The table lists the mean nearest-neighbour distance, formation energy and density of 14 crystals that contain nitrogen, calculated with PBE in VASP. No calculation is needed for the mean atomic mass, which follows from the formula.

```json
[
  {"crystal": "Sc7InN8", "structure": "C2/m", "mean nearest-neighbour distance (Å)": 2.234, "mean atomic mass (u)": 34, "formation energy (eV/atom)": -1.6207, "density (g/cm³)": 4.793},
  {"crystal": "Zr3Hf3CN5", "structure": "Cm", "mean nearest-neighbour distance (Å)": 2.276, "mean atomic mass (u)": 74, "formation energy (eV/atom)": -1.5732, "density (g/cm³)": 10.217},
  {"crystal": "Sc5In2N7", "structure": "I4/mmm", "mean nearest-neighbour distance (Å)": 2.253, "mean atomic mass (u)": 39, "formation energy (eV/atom)": -1.2397, "density (g/cm³)": 5.461},
  {"crystal": "Sc3AlInN5", "structure": "Imm2", "mean nearest-neighbour distance (Å)": 2.182, "mean atomic mass (u)": 35, "formation energy (eV/atom)": -1.2358, "density (g/cm³)": 5.102},
  {"crystal": "Ti3GaN4", "structure": "Pm-3m", "mean nearest-neighbour distance (Å)": 2.137, "mean atomic mass (u)": 34, "formation energy (eV/atom)": -1.1851, "density (g/cm³)": 5.725},
  {"crystal": "Nb3VN4", "structure": "P-6m2", "mean nearest-neighbour distance (Å)": 2.186, "mean atomic mass (u)": 48, "formation energy (eV/atom)": -1.1349, "density (g/cm³)": 7.695},
  {"crystal": "Zr3CN", "structure": "R3c", "mean nearest-neighbour distance (Å)": 2.284, "mean atomic mass (u)": 60, "formation energy (eV/atom)": -1.0630, "density (g/cm³)": 6.635},
  {"crystal": "Li4IN", "structure": "R-3m", "mean nearest-neighbour distance (Å)": 2.169, "mean atomic mass (u)": 28, "formation energy (eV/atom)": -0.6678, "density (g/cm³)": 2.959},
  {"crystal": "ScAlIn2N4", "structure": "P2/m", "mean nearest-neighbour distance (Å)": 2.206, "mean atomic mass (u)": 45, "formation energy (eV/atom)": -0.5027, "density (g/cm³)": 6.421},
  {"crystal": "TiPbAsN", "structure": "P3m1", "mean nearest-neighbour distance (Å)": 2.327, "mean atomic mass (u)": 86, "formation energy (eV/atom)": -0.4352, "density (g/cm³)": 7.152},
  {"crystal": "YAlGa3In3N8", "structure": "Pm", "mean nearest-neighbour distance (Å)": 2.017, "mean atomic mass (u)": 49, "formation energy (eV/atom)": -0.4096, "density (g/cm³)": 5.801},
  {"crystal": "YIn5N6", "structure": "C2/m", "mean nearest-neighbour distance (Å)": 2.331, "mean atomic mass (u)": 62, "formation energy (eV/atom)": -0.0421, "density (g/cm³)": 7.747},
  {"crystal": "ZnIn6GeN8", "structure": "P3m1", "mean nearest-neighbour distance (Å)": 2.040, "mean atomic mass (u)": 59, "formation energy (eV/atom)": 0.0734, "density (g/cm³)": 6.504},
  {"crystal": "MgZnPbN2", "structure": "P2/c", "mean nearest-neighbour distance (Å)": 2.238, "mean atomic mass (u)": 65, "formation energy (eV/atom)": 0.0879, "density (g/cm³)": 7.396}
]
```

Crystals with a higher mean atomic mass mostly have a higher density as well. The tendency does not hold for Zr3CN and Nb3VN4. Although Zr3CN has the higher mean atomic mass, 60 u against 48 u, its density of 6.635 g/cm³ is lower than the 7.695 g/cm³ of Nb3VN4. Zr3CN has the heavier atoms but is the less dense of the two. The reason is the room its atoms take up, with a volume per atom of 15.000 Å³ against 10.403 Å³ for Nb3VN4. Density is mean atomic mass over volume per atom, so the larger volume outweighs the higher mass.